### Calculated band gap and electron affinity of films with (110) faces

Using BLYP in SIESTA, we calculate the band gap and electron affinity for each of 8 films with (110) faces. The table shows the values. Before these calculations, PBE relaxes all crystal structures.

| crystal | crystal structure | film | band gap (eV) | electron affinity (eV) |
|---|---|---|---|---|
| In2PN(110) | – | 8 Å, N at the surface | 0.214 | 4.29 |
| Lu2Si2O7(110) | C2/m | 5.3 Å | 3.472 | 2.50 |
| Pb6SeS5(110) | P2/m | 3.7 Å | 0.689 | 3.21 |
| InP(110) | – | 8 Å, P at the surface | 1.251 | 3.62 |
| In2AsP(110) | – | 8 Å, As at the surface | 1.088 | 3.53 |
| SiO2(110) | C222_1 | 4.4 Å | 5.633 | 2.52 |
| In2SbP(110) | – | 8 Å, Sb at the surface | 0.670 | 3.20 |
| Cs3K2Cl5(110) | P4/mmm | 8.6 Å | 4.509 | 0.31 |

In most cases, a larger electron affinity goes with a smaller band gap. InP(110) and In2SbP(110) go against this tendency. The electron affinity of InP(110) is larger (3.62 eV against 3.20 eV), yet its band gap is larger (1.251 eV against 0.670 eV). For the remaining crystals the mean electron affinity is 2.13 eV, while for the 4 that contain indium it is 3.66 eV.